Results for films with (11-20) faces: work function and density of states near the Fermi level

The table lists work function and density of states near the Fermi level for 12 films with (11-20) faces, calculated with PBE in CP2K. The crystal structures used here had been relaxed beforehand with PBEsol.

| crystal | crystal structure | film | work function (eV) | DOS within 0.2 eV of the Fermi level (states/eV per atom) |
|---|---|---|---|---|
| BaPtSb(11-20) | P-6m2 | 11.3 Å | 3.5 | 0.6 |
| TaVC(11-20) | P3m1 | 6.0 Å | 3.6 | 1.0 |
| TiRh(11-20) | WC type | 10.0 Å | 3.9 | 1.3 |
| NbC(11-20) | P6_3/mmc | 4.7 Å | 4.1 | 0.5 |
| RuMo(11-20) | WC type | 6.9 Å | 4.2 | 1.1 |
| CoNiO2(11-20) | R-3m | 5.6 Å | 4.4 | 0.8 |
| CrSb(11-20) | NiAs type | 7.9 Å | 4.4 | 0.5 |
| Al4CuRu(11-20) | R-3m | 4.1 Å | 4.5 | 0.7 |
| NiRu2(11-20) | P-3m1 | 5.3 Å | 4.5 | 1.4 |
| IrRu(11-20) | R-3m | 9.4 Å | 4.7 | 1.2 |
| ScAl2P3(11-20) | P-6m2 | 7.2 Å | 4.9 | 0.3 |
| CdCuS2(11-20) | P3m1 | 3.8 Å | 5.9 | 0.5 |

The work function ranges from 3.5 eV for BaPtSb(11-20) to 5.9 eV for CdCuS2(11-20). The work function and the density of states near the Fermi level vary largely independently of one another across the table.